### Debye temperature, effective electron mass and bulk modulus across a set of crystals of space group R32 that contain oxygen

Using the unnamed code at the r2SCAN level, we computed the Debye temperature, effective electron mass and bulk modulus of 11 crystals of space group R32 that contain oxygen. The table collects these results.

```
crystal    elastic Debye temperature (K)  electron mass (mₑ)  bulk modulus (GPa)
YTlO3                              323.6               0.293                 141
CdSnO3                             390.2               0.192                 161
ZnSnO3                             446.6               0.220                 179
YInO3                              450.6               0.348                 161
LiTa2AgO6                          459.9               0.631                 164
YGaO3                              503.5               0.385                 180
ScInO3                             529.4               0.373                 184
AlInO3                             609.6               0.291                 213
YAlO3                              610.1               0.555                 188
ScGaO3                             638.1               0.499                 209
ScAlO3                             817.9               2.015                 219
```

Crystals with a larger effective electron mass mostly have a higher Debye temperature as well, although this is a tendency rather than a strict rule. LiTa2AgO6 and AlInO3 go against this. The effective electron mass is larger for LiTa2AgO6 (0.631 mₑ) than for AlInO3 (0.291 mₑ), whereas the Debye temperature of LiTa2AgO6, 459.9 K, is lower than that of AlInO3, 609.6 K. One more exception: the effective electron mass is larger for YTlO3 (0.293 mₑ) than for ZnSnO3 (0.220 mₑ), but the Debye temperature of YTlO3, 323.6 K, is lower than the 446.6 K found for ZnSnO3. No crystal in the table exceeds ScAlO3 in effective electron mass (2.015 mₑ), and none falls below CdSnO3 (0.192 mₑ). A clean trend appears in YAlO3 0.555 mₑ, YGaO3 0.385 mₑ, YInO3 0.348 mₑ, YTlO3 0.293 mₑ: with each step down the group, the effective electron mass falls. Split the table into the 3 crystals that contain scandium and the rest. The mean effective electron mass is 0.962 mₑ in the first group and 0.364 mₑ in the second.